The table lists the volume per atom, density and band gap of 9 crystals that contain hafnium, calculated with PBEsol0 in the unnamed code.

| crystal | structure | volume per atom (Å³) | density (g/cm³) | band gap (eV) |
|---|---|---|---|---|
| HfSe2 | Pca2_1 | 22.186 | 8.393 | 2.1 |
| HfS2 | Pca2_1 | 19.209 | 6.991 | 2.5 |
| HfPb3O8 | Immm | 13.179 | 9.745 | 2.3 |
| HfPbO4 | I4_1md | 12.895 | 9.651 | 3.2 |
| Hf3PbO8 | Immm | 12.616 | 9.550 | 3.9 |
| HfO2 | rutile | 12.330 | 9.449 | 6.4 |
| HfZnO3 | R-3 | 11.286 | 8.589 | 6.5 |
| HfZn2SnO6 | R3 | 11.198 | 7.769 | 5.1 |
| HfO2 | Pca2_1 | 10.882 | 10.706 | 6.8 |

On the whole, the band gap is smaller where the volume per atom is larger. HfS2 goes against this tendency. Its volume per atom is larger than that of HfPb3O8 (19.209 Å³ against 13.179 Å³), yet its band gap, 2.5 eV, is larger than the 2.3 eV of HfPb3O8. HfSe2 has the largest volume per atom in the table, 22.186 Å³, and HfO2 (Pca2_1) the smallest, 10.882 Å³. For HfO2 (Pca2_1) 10.882 Å³, HfS2 19.209 Å³, HfSe2 22.186 Å³, where a single element moves down its group, the volume per atom rises every time.